For 9 crystals that contain oxygen, the table shows the volume per atom and minimum optical phonon frequency. These were obtained from MACE-MPA-0 calculations in MACE.

<table>
<tr><th>crystal</th><th>structure</th><th>volume per atom (Å³)</th><th>min. optical phonon at Γ (cm⁻¹)</th></tr>
<tr><td>VCdO3</td><td>I4/mcm</td><td>11.31</td><td>-321</td></tr>
<tr><td>LaSc2TiO6</td><td>I-42m</td><td>12.28</td><td>-259</td></tr>
<tr><td>LuScO3</td><td>R-3c</td><td>13.50</td><td>-238</td></tr>
<tr><td>KCaHfNbO6</td><td>F-43m</td><td>13.57</td><td>-180</td></tr>
<tr><td>La2HfNiO6</td><td>P4/mmm</td><td>13.14</td><td>-109</td></tr>
<tr><td>BaSrPb2O6</td><td>P4mm</td><td>16.21</td><td>-74</td></tr>
<tr><td>Sr2HgB2O6</td><td>R-3m</td><td>13.67</td><td>53</td></tr>
<tr><td>Sr2SiO4</td><td>I4/mmm</td><td>12.38</td><td>141</td></tr>
<tr><td>Al3InO6</td><td>R3</td><td>9.70</td><td>168</td></tr>
</table>

The volume per atom of BaSrPb2O6 is 16.21 Å³, the largest in the table. The volume per atom of Al3InO6 is 9.70 Å³, the smallest. In this table, the minimum optical phonon frequency and the volume per atom show no clear relation. The volume per atom averages 14.09 Å³ over the 3 crystals that contain strontium. Over the rest it averages 12.25 Å³. The table gives imaginary frequencies as negative values. Where one appears, the structure is not stable in the form shown.